We calculated the minimum direct gap, static permittivity, volume per atom and electronic permittivity of 10 crystals that contain aluminium with r2SCAN in the unnamed plane-wave code and give the results in the table.

```
crystal             minimum direct gap (eV)  static relative permittivity  volume per atom (Å³)  electronic relative permittivity
AlN (rock salt)                         6.6                          17.9                   8.2                              4.75
YAlO3 (P6_3/mmc)                        4.7                          14.7                  11.8                              3.55
ScAl2N3 (P3m1)                          3.3                          10.1                  11.7                              5.05
CaAlNO (Pmc2_1)                         2.8                           9.0                  13.3                              3.93
AlGaSe5 (I-4)                           2.1                          23.9                  25.3                              8.64
AlGa5P6 (C222)                          1.9                          11.1                  20.3                              9.01
Al2AsP (P-4m2)                          1.8                           9.8                  21.7                              7.75
AlGaTe5 (I-4)                           1.7                          20.3                  33.0                             11.11
Mg2AlAuTe4 (I-42m)                      1.7                           9.8                  31.8                              7.00
AlGaCu2S4 (I-42m)                       1.3                           8.8                  18.4                              6.59
```

Sorting by volume per atom roughly sorts by electronic permittivity as well, in the same direction. Mg2AlAuTe4 and AlGa5P6 go the other way. Although the volume per atom of Mg2AlAuTe4 is larger (31.8 Å³ versus 20.3 Å³), its electronic permittivity of 7.00 is lower than the 9.01 found for AlGa5P6. Of the crystals in the table, AlGaTe5 has the largest volume per atom, 33.0 Å³, and AlN the smallest, 8.2 Å³. The 3 crystals that contain nitrogen have a mean volume per atom of 11.1 Å³, the others one of 23.2 Å³.